Calculated effective hole mass, effective electron mass and minimum direct gap of crystals that contain zinc

The values of effective hole mass, effective electron mass and minimum direct gap in this table are calculated, not measured. They come from SCAN runs in GPAW for 7 crystals that contain zinc. Before these calculations, each structure had been relaxed with r2SCAN. The column of mean atomic mass comes from the formula, not from the calculations.

```
crystal     structure  hole mass (mₑ)  mean atomic mass (u)  electron mass (mₑ)  minimum direct gap (eV)
ZnCdO2           P3m1             0.2                  52.4                 0.1                     0.33
TiZnCu2Se4      I-42m             1.5                  69.5                 1.2                     0.76
ZnCdTe2          P3m1             0.2                 108.2                 0.1                     1.00
CdZnS2          P-4m2             0.4                  60.5                 0.2                     1.82
ZnPbS2          P-4m2             0.6                  84.2                 0.4                     1.83
Zn2Al3InO8       R-3m             1.8                  32.5                 0.3                     3.55
ZnBeS2          P-4m2             0.5                  34.6                 0.4                     3.63
```

The mean effective hole mass is 0.3 mₑ for the 3 crystals that contain cadmium. It is 1.1 mₑ for the remaining ones. The effective hole mass and the effective electron mass tend to rise together. Some crystals do not follow this. Zn2Al3InO8 and ZnPbS2 do not fit the tendency. The effective hole mass is 1.8 mₑ for Zn2Al3InO8 and 0.6 mₑ for ZnPbS2. The effective electron mass is 0.3 mₑ for Zn2Al3InO8 and 0.4 mₑ for ZnPbS2, so the effective electron mass of Zn2Al3InO8 is smaller.